# Calculated band gap and effective hole mass of crystals that contain molybdenum

The table below lists the band gap and effective hole mass of 8 crystals that contain molybdenum, as I calculated them with PBEsol in PySCF. I had relaxed the crystal structures with PBE+D3(BJ) before these calculations. Unlike the other columns, the mean atomic mass comes from the formula, not from the calculations.

```
crystal       structure  band gap (eV)  hole mass (mₑ)  mean atomic mass (u)
W3MoS8            P-6m2           0.79            0.64                  75.3
MoS2           P6_3/mmc           0.74            0.68                  53.4
W3MoSe4S4          P3m1           0.70            0.74                  91.0
W3MoTe4Se4           Pm           0.68            1.04                 122.8
W3MoTeSe4S3          Pm           0.64            0.83                  98.9
W2Mo2SeS7          P3m1           0.60            0.83                  71.9
W3MoTe3Se4S          Pm           0.59            1.00                 114.9
W3MoTe2Se4S2         Pm           0.57            0.85                 106.9
```

The band gap ranges from 0.57 eV for W3MoTe2Se4S2 to 0.79 eV for W3MoS8. In most pairs of crystals, the one with the larger band gap has the smaller effective hole mass. I note W3MoTe4Se4 and W2Mo2SeS7 as one departure from the rule. The band gap of W3MoTe4Se4 (0.68 eV) is larger than that of W2Mo2SeS7 (0.60 eV), and still its effective hole mass, 1.04 mₑ, is larger than 0.83 mₑ. For the crystals that contain tellurium, 4 in all, the band gap averages 0.62 eV, while the others average 0.71 eV.